**Computed elastic constant C44 and shear modulus for a set of crystals that contain manganese**

Calculated values (SevenNet-0, SevenNet) of the elastic constant C44 and shear modulus for 11 crystals that contain manganese follow. The mean atomic mass column follows directly from each formula.

```
crystal             C44 (GPa)  mean atomic mass (u)  shear modulus (GPa)
Mn2FeCo9 (P4/mmm)        95.5                    58                62.18
MnFeNi6 (P4/mmm)         76.2                    58                57.72
VMn2Sn (Heusler)         74.9                    70                60.87
Mn2FeIr (Heusler)        69.8                    89                42.44
MnAl4CoNi4 (P4mm)        69.0                    46                36.32
Sr2ZrMnO6 (P4/mmm)       64.6                    42                75.95
MnFePt6 (P4/mmm)         58.7                   160                44.87
Mn2FePt9 (P4/mmm)        57.4                   160                45.79
Mn3ZnGe2 (P6/mmm)        51.9                    63                33.25
MnZn (CsCl type)         36.4                    60                21.12
MnZnS2 (R3m)             18.0                    46                20.59
```

The highest shear modulus in the table belongs to Sr2ZrMnO6 (75.95 GPa), the lowest to MnZnS2 (20.59 GPa). Where the shear modulus is higher, the elastic constant C44 is mostly higher too. An exception: Sr2ZrMnO6, with shear modulus 75.95 GPa, has an elastic constant C44 of 64.6 GPa, while MnFeNi6, with shear modulus 57.72 GPa, has 76.2 GPa. So Sr2ZrMnO6 has the higher shear modulus, but its elastic constant C44 is lower. Averaged over the 3 crystals that contain zinc, the shear modulus is 24.99 GPa. For the remaining crystals it is 53.27 GPa.